This table covers 13 crystals that contain titanium. Its columns give the maximum atomic spin moments, computed with LDA using SIESTA 5.4.2. The structures were relaxed beforehand. That was done with PBEsol. The mean atomic mass is given by the composition. The calculations do not produce it.

\begin{tabular}{lrr}
\hline
crystal & max. spin moment of an atom (μB) & mean atomic mass (u) \\
\hline
LiTiCrO4 (Imma) & 2.4 & 24.4 \\
TiAlO3 (R3c) & 0.9 & 24.6 \\
Ti3VO8 (Cmmm) & 0.8 & 26.9 \\
Ti3VO8 (P6\_3mc) & 0.8 & 26.9 \\
Ti2MnSnO6 (R3) & 4.5 & 36.5 \\
Ti3V3Si2Ge (P-6) & 0.0 & 47.2 \\
TiCo3N (Pm-3m) & 0.6 & 47.7 \\
TiVCo6N2 (Fm-3m) & 1.3 & 48.0 \\
Ti2AlAg (I4/mmm) & 0.0 & 57.6 \\
TiAlCoRh (Pmmm) & 0.0 & 59.2 \\
TiTaAl3Co (Amm2) & 0.0 & 61.4 \\
Ti4CoNiRh2 (P4/mmm) & 0.5 & 64.4 \\
Ti2Ta2NiRu5 (P4mm) & 0.0 & 102.2 \\
\hline
\end{tabular}

Put the mean atomic mass next to the maximum atomic spin moment. Where the mean atomic mass is higher, the maximum atomic spin moment is mostly smaller. Compare Ti2MnSnO6 with TiAlO3. The mean atomic mass is 36.5 u for Ti2MnSnO6 and 24.6 u for TiAlO3. The maximum atomic spin moment is 4.5 μB for Ti2MnSnO6 and 0.9 μB for TiAlO3. So here the trend breaks, since the maximum atomic spin moment of Ti2MnSnO6 is larger. 5 of the crystals contain oxygen. Their average maximum atomic spin moment comes to 1.9 μB. The other crystals average 0.3 μB.